### Computed values of density, density of states near the Fermi level and mean nearest-neighbour distance, crystals of space group I4/mmm that contain indium

Listed below are the density, density of states near the Fermi level and mean nearest-neighbour distance of 6 crystals of space group I4/mmm that contain indium, as calculated with AM05 in SIESTA 5.4.2. No calculation is involved in the mean atomic mass. It is fixed by the formula.

| crystal | density (g/cm³) | DOS within 0.2 eV of the Fermi level (states/eV per atom) | mean atomic mass (u) | mean nearest-neighbour distance (Å) |
|---|---|---|---|---|
| YIn4N5 | 7.79 | 0.13 | 62 | 2.31 |
| InNi3 | 9.71 | 1.33 | 73 | 2.57 |
| Zn3In | 7.88 | 0.28 | 78 | 2.85 |
| InCu2 | 9.28 | 0.22 | 81 | 2.59 |
| InAg3 | 10.24 | 0.28 | 110 | 2.92 |
| In | 7.33 | 0.45 | 115 | 3.29 |

Of all crystals here, YIn4N5 comes out with the smallest mean nearest-neighbour distance, 2.31 Å. At the other end is In, with 3.29 Å. On the whole, a larger mean nearest-neighbour distance tends to come with a higher mean atomic mass. An exception: Zn3In has a mean nearest-neighbour distance of 2.85 Å and InCu2 one of 2.59 Å, so the mean nearest-neighbour distance of Zn3In is larger. Even so, the mean atomic mass of Zn3In (78 u) is lower than that of InCu2 (81 u).